Table of formation energy, band gap on the k-point mesh and maximum atomic spin moment for crystals of space group Cmcm

We calculated the formation energy, band gap on the k-point mesh and maximum atomic spin moment of 11 crystals of space group Cmcm with PBE+U in VASP. The table collects the results. A gap below 0.1 eV counts as zero.

```
crystal      formation energy (eV/atom)  gap on the k-point mesh (eV)  max. spin moment of an atom (μB)
Gd3MnSi2B5                       -0.468                          0.00                               6.9
CsGd2Ag3Te5                      -1.081                          1.01                               6.9
EuGa3Co2                         -0.373                          0.00                               6.7
FeNO4                            -0.776                          1.46                               4.3
BaMn2O4                          -2.275                          0.00                               4.0
FeMoO3F2                         -2.259                          2.29                               3.8
Rb2KMn2O4                        -1.726                          0.00                               3.7
HfNiAgF7                         -3.002                          3.23                               1.9
RbZrNiF7                         -3.398                          5.13                               1.9
Mg2CrBiO6                        -2.284                          0.68                               1.0
Rb2NiF5                          -2.524                          1.86                               1.0
```

In general, the maximum atomic spin moment is larger for crystals whose formation energy is higher. Against this tendency, Rb2KMn2O4 has a higher formation energy than BaMn2O4 (-1.726 eV/atom and -2.275 eV/atom) and still a smaller maximum atomic spin moment (3.7 μB and 4.0 μB). In the table, the highest formation energy belongs to EuGa3Co2 (-0.373 eV/atom) and the lowest formation energy to RbZrNiF7 (-3.398 eV/atom).